Minimum direct gaps for crystals that contain chlorine

The table lists the minimum direct gaps of 11 crystals that contain chlorine, calculated with PBEsol0 in PySCF 2.15.1. The structures used here are those relaxed with PBE+D3(BJ). The formula, not the calculation, gives the mean atomic mass.

| crystal | structure | mean atomic mass (u) | minimum direct gap (eV) |
|---|---|---|---|
| Ti2BrN2Cl | Pmm2 | 39.85 | 2.3 |
| CdHgCl4 | C2/m | 75.80 | 4.2 |
| Li2ICl | P4mm | 44.06 | 6.4 |
| Zn2NCl | P3m1 | 45.05 | 1.6 |
| CuBiCl4 | C2/m | 69.05 | 2.2 |
| Zr2BrN2Cl | Pmm2 | 54.30 | 3.5 |
| TiAsCl | P3m1 | 52.75 | 2.3 |
| AuBiCl4 | C2/m | 91.29 | 2.4 |
| Cd2AsCl | P3m1 | 83.80 | 0.7 |
| Cu2ICl | P4mm | 72.36 | 2.5 |
| Ag2ICl | P4mm | 94.52 | 2.8 |

Of these crystals, Li2ICl has the largest minimum direct gap, at 6.4 eV, and Cd2AsCl the smallest minimum direct gap, at 0.7 eV. Across these crystals, mean atomic mass and minimum direct gap vary without a clear connection. Crystals that contain iodine (3 in the table) average 3.9 eV in minimum direct gap, the remaining ones 2.4 eV.